# Crystals of three elements: calculated effective hole mass and mean nearest-neighbour distance

For 9 crystals of three elements, the table shows the effective hole mass and mean nearest-neighbour distance. These were obtained from r2SCAN+rVV10 calculations in VASP 6.6.1.

```
crystal	structure	hole mass (mₑ)	mean nearest-neighbour distance (Å)
Pb2SeS	Amm2	0.24	2.748
GeSnO2	P4mm	1.10	2.110
TiCoSb	half-Heusler	0.71	2.530
Ge5Sn3Se8	Cm	0.43	2.589
La2MgO4	I4/mmm	1.79	2.127
PtGeO2	P4mm	1.21	2.060
W2TeS3	Pmc2_1	0.86	2.454
Hg2MoO4	C2/c	0.56	1.913
Ge2Bi2Te5	P-3m1	0.13	3.013
```

Of all crystals in the table, La2MgO4 has the largest effective hole mass, at 1.79 mₑ. The smallest effective hole mass belongs to Ge2Bi2Te5, at 0.13 mₑ. In most cases, a larger mean nearest-neighbour distance goes with a smaller effective hole mass. Compare La2MgO4 with Hg2MoO4. The mean nearest-neighbour distance is larger for La2MgO4 (2.127 Å) than for Hg2MoO4 (1.913 Å). Still, the effective hole mass of La2MgO4 is larger, at 1.79 mₑ against 0.56 mₑ. GeSnO2 and La2MgO4 are close in mean nearest-neighbour distance (2.110 Å, 2.127 Å). They differ clearly in effective hole mass (1.10 mₑ, 1.79 mₑ). The mean effective hole mass is 1.17 mₑ for the 4 crystals that contain oxygen. It is 0.47 mₑ for the remaining crystals.